**Computed mean nearest-neighbour distance, formation energy and density for a set of crystals that contain cadmium**

The table lists the mean nearest-neighbour distance, formation energy and density of 13 crystals that contain cadmium. We calculate all values with PET-OMat-S in UPET.

| crystal | structure | mean nearest-neighbour distance (Å) | formation energy (eV/atom) | density (g/cm³) |
|---|---|---|---|---|
| Zn4CdSe5 | R3m | 2.4985 | −0.6789 | 5.1 |
| Mg2Cd2HgS5 | P3m1 | 2.5190 | −0.8488 | 4.2 |
| MgCd3S4 | Pm | 2.5203 | −0.8404 | 4.0 |
| In2CdSnAsP3 | Cm | 2.5755 | −0.1700 | 4.8 |
| Cd5PbS6 | Cm | 2.5856 | −0.5839 | 4.8 |
| Cd12Te2SeS9 | P31m | 2.5963 | −0.5910 | 4.9 |
| CaCdPCl | Pmm2 | 2.6337 | −1.0523 | 3.7 |
| Cd4Se3S | P3m1 | 2.6416 | −0.6253 | 5.2 |
| CdSb | zinc blende | 2.8355 | 0.1697 | 5.5 |
| CdHgSn2Se2 | Pccm | 2.8644 | −0.2562 | 6.9 |
| CdPb4SeS4 | Cm | 2.8712 | −0.5288 | 7.2 |
| LiLaCdSb2 | Pmmm | 3.0515 | −0.5823 | 6.3 |
| ErYGaCd | F-43m | 3.1539 | −0.4582 | 7.5 |

The mean nearest-neighbour distance and the density follow a common trend: where the mean nearest-neighbour distance is larger, the density is usually higher too. Compared with Zn4CdSe5, CaCdPCl has a larger mean nearest-neighbour distance (2.6337 Å against 2.4985 Å), yet a lower density (3.7 g/cm³ against 5.1 g/cm³), contrary to the trend. The table spans mean nearest-neighbour distance values between 2.4985 Å, for Zn4CdSe5, and 3.1539 Å, for ErYGaCd.